In the following table I have gathered the formation energy and mean nearest-neighbour distance of 14 crystals that contain tin, which were obtained from MACE-MPA-0 calculations carried out in MACE 0.3.16. The column for mean atomic mass follows from the formula alone and is therefore not a calculated result. However, such calculations say nothing about whether all of these crystals can be made, and some exist only as theoretical structures.

<table>
<tr><th>crystal</th><th>structure</th><th>formation energy (eV/atom)</th><th>mean nearest-neighbour distance (Å)</th><th>mean atomic mass (u)</th></tr>
<tr><td>Sr2NbSnO6</td><td>Fm-3m</td><td>-2.59</td><td>2.22</td><td>48</td></tr>
<tr><td>Ba2Sn2SO5</td><td>Pmmm</td><td>-1.95</td><td>2.28</td><td>62</td></tr>
<tr><td>ZrSn2Pb3O9</td><td>Cmm2</td><td>-1.88</td><td>2.15</td><td>73</td></tr>
<tr><td>ZnCdSn2O4</td><td>Pm</td><td>-1.29</td><td>2.11</td><td>60</td></tr>
<tr><td>Zr3TiPd4Sn4</td><td>P-43m</td><td>-0.71</td><td>2.73</td><td>102</td></tr>
<tr><td>LiNi2Sn</td><td>Heusler</td><td>-0.28</td><td>2.60</td><td>61</td></tr>
<tr><td>HfAu2Sn</td><td>Heusler</td><td>-0.27</td><td>2.98</td><td>173</td></tr>
<tr><td>LiAg2Sn</td><td>Pm-3m</td><td>-0.17</td><td>2.78</td><td>85</td></tr>
<tr><td>Na2Sn5Bi</td><td>I4/mmm</td><td>-0.12</td><td>3.36</td><td>106</td></tr>
<tr><td>AgAu2Sn</td><td>F-43m</td><td>-0.03</td><td>2.94</td><td>155</td></tr>
<tr><td>CuSnP2</td><td>I-42d</td><td>-0.03</td><td>2.36</td><td>61</td></tr>
<tr><td>CuAgAuSn</td><td>F-43m</td><td>0.04</td><td>2.86</td><td>122</td></tr>
<tr><td>InCoSn2</td><td>P-6m2</td><td>0.04</td><td>2.68</td><td>103</td></tr>
<tr><td>SiSn</td><td>zinc blende</td><td>0.14</td><td>2.61</td><td>73</td></tr>
</table>

There is a tendency in the table for a larger mean nearest-neighbour distance to go together with a higher mean atomic mass, even if not every crystal fits it. When LiNi2Sn and ZrSn2Pb3O9 are compared, the tendency is reversed: LiNi2Sn has the larger mean nearest-neighbour distance, 2.60 Å against 2.15 Å, yet its mean atomic mass is lower, 61 u against 73 u. The two ends of the range of mean nearest-neighbour distance are Na2Sn5Bi, with the largest mean nearest-neighbour distance of 3.36 Å, and ZnCdSn2O4, with the smallest mean nearest-neighbour distance of 2.11 Å.